A comparison of substitution energy and change in volume per atom in point defects in crystals that contain niobium

This table reports calculated substitution energy and change in volume per atom for 8 point defects in crystals that contain niobium. All values come from r2SCAN calculations performed in VASP.

| crystal | crystal structure | defect | substitution energy (eV) | change in volume (%) |
|---|---|---|---|---|
| NbW2 | cubic Laves | Sc-doped, cell of 24 atoms | -0.78 | 0.54 |
| Nb3Pb | Pm-3n | Al-doped, cell of 32 atoms | -1.04 | -1.02 |
| TaNb2VN4 | Pmm2 | Ti-doped, cell of 32 atoms | -0.52 | -0.72 |
| NbB2 | P6/mmm | Zr-doped, cell of 24 atoms | -0.89 | 1.30 |
| NbAl10W | P312 | Cd-doped, cell of 48 atoms | 1.68 | 1.10 |
| ZrNbF6 | Fm-3m | Ta-doped, cell of 32 atoms | 3.92 | -1.00 |
| Nb2Cr2CN | P4mm | Ta-doped, cell of 24 atoms | -0.11 | -0.07 |
| Nb4As3P | C2 | W-doped, cell of 32 atoms | 1.64 | -0.64 |

Taken across the table, substitution energy and change in volume per atom vary without any evident pattern between them. The highest substitution energy in the table belongs to Ta-doped ZrNbF6, with 3.92 eV. At the other end of the range lies Al-doped Nb3Pb, with -1.04 eV.

Defect energies are given for neutral defects, taking the pure elements as the source and sink of exchanged atoms.